## Computed longitudinal speed of sound, transverse speed of sound and minimum optical phonon frequency, crystals that contain lutetium

This table holds the longitudinal speed of sound, transverse speed of sound and minimum optical phonon frequency of 11 crystals that contain lutetium, calculated with PBE in CP2K 2026.2.

```
crystal                longitudinal speed of sound (km/s)  transverse speed of sound (km/s)  min. optical phonon at Γ (cm⁻¹)
LuPtBi (half-Heusler)                                3.41                              1.78                            115.4
LuYO3 (P3m1)                                         5.14                              2.32                            117.1
LuNiP (half-Heusler)                                 4.58                              2.36                            202.8
LuScF6 (P2/m)                                        5.16                              2.56                            -79.7
LuH2 (fluorite)                                      4.36                              2.58                            957.9
LuGaIn2O6 (P-6m2)                                    5.59                              2.77                             31.7
LaLuO3 (P6_3/mmc)                                    5.36                              2.85                            -68.7
LuAl2 (cubic Laves)                                  5.07                              3.11                             82.8
LuTaO4 (Cmmm)                                        5.79                              3.13                           -105.4
Lu2Hf2O7 (Fd-3m)                                     5.63                              3.18                            -38.7
Lu2Zr2O7 (Fd-3m)                                     6.18                              3.44                            -31.3
```

As a rule in this table, a higher minimum optical phonon frequency goes together with a lower longitudinal speed of sound. I note Lu2Zr2O7 against LuScF6 as an exception: the minimum optical phonon frequency is -31.3 cm⁻¹ vs. -79.7 cm⁻¹, so the minimum optical phonon frequency of Lu2Zr2O7 is higher, while its longitudinal speed of sound, 6.18 km/s, is higher than the 5.16 km/s I get for LuScF6. For LuPtBi I get a minimum optical phonon frequency of 115.4 cm⁻¹ and for LuYO3 one of 117.1 cm⁻¹, so nearly the same. Their longitudinal speeds of sound, 3.41 km/s and 5.14 km/s, are clearly apart. Where the table shows a phonon frequency below zero, the frequency is in fact imaginary, so the structure would not stay in this form.